Films with (11-20) faces, calculated ionisation energy, minimum direct gap and electron affinity

Each row gives ionisation energy, minimum direct gap and electron affinity for one of 14 films with (11-20) faces. The numbers were calculated with RPBE+D3, using GPAW 26.7.0. The crystal structures were relaxed beforehand with PBEsol.

| crystal | crystal structure | film | ionisation energy (eV) | minimum direct gap (eV) | electron affinity (eV) |
|---|---|---|---|---|---|
| GaInSbN(11-20) | P3m1 | 7.7 Å | 4.292 | 0.4 | 4.069 |
| GaIn2Sb3(11-20) | P3m1 | 6.8 Å | 4.347 | 0.6 | 4.172 |
| GaInAsN(11-20) | P3m1 | 7.5 Å | 4.973 | 0.7 | 4.308 |
| KSr2AsI2(11-20) | P-6m2 | 9.0 Å | 3.046 | 0.8 | 2.245 |
| Sn(11-20) | R-3 | 7.0 Å, H-capped | 4.524 | 0.9 | 3.696 |
| Al2SbP(11-20) | P3m1 | 12.3 Å | 4.737 | 1.0 | 3.850 |
| CdSiCS(11-20) | P3m1 | 10.0 Å | 4.662 | 1.2 | 3.752 |
| GaAlAs2(11-20) | R3m | 10.0 Å | 4.946 | 1.2 | 4.122 |
| GaP(11-20) | wurtzite | 5.7 Å | 5.527 | 1.6 | 4.346 |
| AlAs(11-20) | wurtzite | 10.0 Å | 5.378 | 1.8 | 3.788 |
| CdZnS2(11-20) | R3m | 7.9 Å | 5.953 | 2.1 | 3.811 |
| Ag2IBr(11-20) | R3m | 4.5 Å | 5.226 | 2.3 | 2.927 |
| SrPbF4(11-20) | R-3m | 8.3 Å | 5.985 | 4.9 | 1.123 |
| SrCaF4(11-20) | R-3m | 4.0 Å | 6.966 | 5.7 | 1.235 |

On the whole, the minimum direct gap is larger in crystals whose ionisation energy is higher. GaInAsN(11-20) breaks the pattern when set beside CdSiCS(11-20). Its ionisation energy is higher (4.973 eV against 4.662 eV). Its minimum direct gap, however, is smaller (0.7 eV against 1.2 eV). Another exception is GaIn2Sb3(11-20) compared with KSr2AsI2(11-20). The higher ionisation energy belongs to GaIn2Sb3(11-20), with 4.347 eV versus 3.046 eV for KSr2AsI2(11-20). The minimum direct gap of GaIn2Sb3(11-20) is still smaller, at 0.6 eV versus 0.8 eV for KSr2AsI2(11-20). The largest minimum direct gap in the table belongs to SrCaF4(11-20), at 5.7 eV. The smallest belongs to GaInSbN(11-20), at 0.4 eV. Compare CdZnS2(11-20) and SrPbF4(11-20). The ionisation energy is almost equal (5.953 eV and 5.985 eV). The minimum direct gap is clearly different (2.1 eV and 4.9 eV).